**Mean nearest-neighbour distance and elastic constant C44 for a set of crystals of space group P4/nmm**

Calculations with r2SCAN, performed in the unnamed plane-wave code, yield the mean nearest-neighbour distance and elastic constant C44 of the 14 crystals of space group P4/nmm listed below.

| crystal | mean nearest-neighbour distance (Å) | C44 (GPa) |
|---|---|---|
| ThPb2 | 3.244 | 2.77 |
| NaMgSb | 2.985 | 14.73 |
| CaClF | 2.546 | 33.28 |
| LiMgSb | 2.818 | 36.49 |
| TiRuGe | 2.586 | 37.32 |
| YTiSn | 2.973 | 43.36 |
| YTiGa | 2.845 | 48.49 |
| ZrSnTe | 3.012 | 54.91 |
| TaSeN | 2.368 | 59.78 |
| ZrIrP2 | 2.556 | 75.95 |
| ZrCoP2 | 2.426 | 77.33 |
| BaSrHfSnO6 | 2.222 | 95.69 |
| WSiAs | 2.565 | 96.50 |
| HfTiC2 | 2.173 | 181.94 |

The largest mean nearest-neighbour distance in the table belongs to ThPb2, with 3.244 Å, and the smallest to HfTiC2, with 2.173 Å. The elastic constant C44 and the mean nearest-neighbour distance tend to move in opposite directions across the table. An exception is ZrSnTe compared with CaClF. Although ZrSnTe has the higher elastic constant C44, 54.91 GPa against 33.28 GPa, its mean nearest-neighbour distance of 3.012 Å is larger than the 2.546 Å of CaClF. Another case of this kind concerns WSiAs and TaSeN. Although the elastic constant C44 of WSiAs (96.50 GPa) is higher than that of TaSeN (59.78 GPa), the mean nearest-neighbour distance of WSiAs, 2.565 Å, is larger than the 2.368 Å found for TaSeN.